Collected here are 6 films with (010) faces that contain sulfur together with their band gap and electron affinity, as calculated in VASP with LAK. The geometries were taken from an earlier relaxation with PBE, a method different from the one used here.

| crystal | crystal structure | film | band gap (eV) | electron affinity (eV) |
|---|---|---|---|---|
| K2TaAgS4(010) | Fddd | 6.8 Å | 2.82 | 2.4 |
| SnS(010) | Pnma | 8.0 Å | 1.41 | 3.8 |
| Ge3TeSeS(010) | Cm | 4.0 Å | 1.27 | 3.9 |
| CuAgS(010) | Cmcm | 13.7 Å | 0.73 | 4.2 |
| TaTlS3(010) | Pnma | 5.3 Å | 1.66 | 4.9 |
| Sn2SO3(010) | – | 12 Å, S at the surface | 0.40 | 5.6 |

The electron affinity and the band gap largely run against each other: a larger electron affinity usually comes with a smaller band gap. TaTlS3(010) and Ge3TeSeS(010) provide a counterexample. The electron affinity of TaTlS3(010) is larger (4.9 eV against 3.9 eV), but the band gap of TaTlS3(010) is larger (1.66 eV against 1.27 eV). Of the crystals in the table, K2TaAgS4(010) has the largest band gap, at 2.82 eV, while Sn2SO3(010) has the smallest, at 0.40 eV.